This table reports calculated density, Young's modulus and bulk modulus for 15 crystals that contain silver. The calculations were made with PET-OMat-S in UPET 0.3.1.

| crystal | structure | density (g/cm³) | Young's modulus (GPa) | bulk modulus (GPa) |
|---|---|---|---|---|
| LiAg3Cl4 | P-43m | 3.79 | 13 | 27 |
| AlCuAg | I4mm | 7.47 | 80 | 107 |
| Li2AgP | P6_3/mmc | 4.05 | 79 | 55 |
| NiCu4Ag2 | I4mm | 9.40 | 83 | 126 |
| TiTaAg2 | P4/mmm | 10.61 | 113 | 125 |
| Al6Co2AgIr3 | P-3m1 | 9.86 | 131 | 174 |
| TbGaAg2 | Heusler | 9.20 | 35 | 75 |
| Ca2Ga3Ag3 | Pm | 5.91 | 54 | 50 |
| Ca3Ag3As2P | P-62c | 5.41 | 93 | 61 |
| Al2Cu3Ag3 | Pmm2 | 7.94 | 78 | 109 |
| AlCu2Ag | P2/m | 7.69 | 89 | 116 |
| Ca2GaAgSe4 | I-42m | 3.88 | 19 | 38 |
| Li3Mg3Ag2 | Amm2 | 3.45 | 33 | 34 |
| AgAu5Pt6 | I4mm | 18.79 | 81 | 169 |
| Li4AgCl5 | Immm | 2.83 | 41 | 33 |

A higher density usually goes together with a higher bulk modulus in this table. The tendency does not hold for TbGaAg2 and AlCu2Ag. The density is 9.20 g/cm³ for TbGaAg2 and 7.69 g/cm³ for AlCu2Ag, so it is higher for TbGaAg2, whereas the bulk modulus of TbGaAg2 (75 GPa) is lower than that of AlCu2Ag (116 GPa). The density ranges from 2.83 g/cm³ for Li4AgCl5 to 18.79 g/cm³ for AgAu5Pt6. The mean density is 3.53 g/cm³ for the 4 crystals that contain lithium and 8.74 g/cm³ for the others.